The table lists band gap and ionisation energy for 12 films with (110) faces, calculated with PBEsol in the unnamed code.

```
crystal        crystal structure    film  band gap (eV)  ionisation energy (eV)
AlGa2Sb3(110)             C222_1   5.8 Å          0.356                    4.45
Ga2GeTe(110)               I-42d  12.6 Å          0.506                    4.58
PbSe(110)              rock salt  17.5 Å          0.627                    4.69
Pb2SeS(110)                 P2/m  11.0 Å          0.650                    4.80
InAs(110)            zinc blende   8.6 Å          0.844                    4.92
MgSe(110)              rock salt  11.7 Å          1.172                    4.99
Sr2SnO4(110)                Cmce  13.0 Å          2.395                    5.32
GaN(110)             zinc blende  11.3 Å          1.553                    5.82
Cd2SeS(110)                I-42d   8.4 Å          1.508                    5.85
LiCl(110)              rock salt   3.6 Å          5.255                    7.00
GeO2(110)                 rutile  12.5 Å          1.524                    7.92
SiGeO4(110)               C222_1  10.0 Å          3.760                    8.08
```

A larger band gap generally goes with a higher ionisation energy, though not in every case. Compare Sr2SnO4(110) and Cd2SeS(110): band gap is 2.395 eV and 1.508 eV, ionisation energy is 5.32 eV and 5.85 eV. So Sr2SnO4(110) has the larger band gap but the lower ionisation energy.